Crystals of four elements: density, mean nearest-neighbour distance and formation energy

Here we compare 12 crystals of four elements by their density, mean nearest-neighbour distance and formation energy. All values come from calculations with r2SCAN in VASP.

| crystal | density (g/cm³) | mean nearest-neighbour distance (Å) | formation energy (eV/atom) |
|---|---|---|---|
| Mg2Si2GeO8 (C2/m) | 3.74 | 1.709 | -2.71 |
| La3ScAl4O12 (Im-3m) | 6.03 | 2.025 | -3.55 |
| Mg2CrMoN4 (P-6m2) | 5.73 | 2.080 | -0.95 |
| Sr2HfPbO6 (Fm-3m) | 7.55 | 2.230 | -2.79 |
| In2CuAuS4 (I-4) | 5.68 | 2.379 | -0.52 |
| Ta3Nb3C2S4 (P-3m1) | 9.35 | 2.390 | -0.64 |
| CdAg2SnS4 (Pmn2_1) | 4.86 | 2.460 | -0.46 |
| SrGeTeS6 (P312) | 3.55 | 2.465 | -0.47 |
| TaNbMo4P6 (Cm) | 7.83 | 2.468 | -0.80 |
| Ga2In2SbAs3 (Pmm2) | 5.48 | 2.552 | -0.34 |
| Hg8Te6SeS (Pmm2) | 7.68 | 2.736 | -0.19 |
| SnPb5Se3S3 (Cm) | 7.40 | 2.919 | -0.63 |

- The smallest mean nearest-neighbour distance belongs to Mg2Si2GeO8 (1.709 Å), the largest mean nearest-neighbour distance to SnPb5Se3S3 (2.919 Å).
- Crystals with a higher formation energy mostly have a larger mean nearest-neighbour distance as well.
- In2CuAuS4 runs against this tendency: its formation energy is higher than that of TaNbMo4P6 (-0.52 eV/atom against -0.80 eV/atom), yet its mean nearest-neighbour distance is smaller (2.379 Å against 2.468 Å).
- Another exception comes from CdAg2SnS4 and SnPb5Se3S3. The formation energy of CdAg2SnS4 is higher (-0.46 eV/atom versus -0.63 eV/atom), yet CdAg2SnS4 has a smaller mean nearest-neighbour distance than SnPb5Se3S3, with 2.460 Å compared with 2.919 Å.
- With -0.64 eV/atom and -0.63 eV/atom, Ta3Nb3C2S4 and SnPb5Se3S3 almost match in formation energy, yet they reach a mean nearest-neighbour distance of 2.390 Å and 2.919 Å.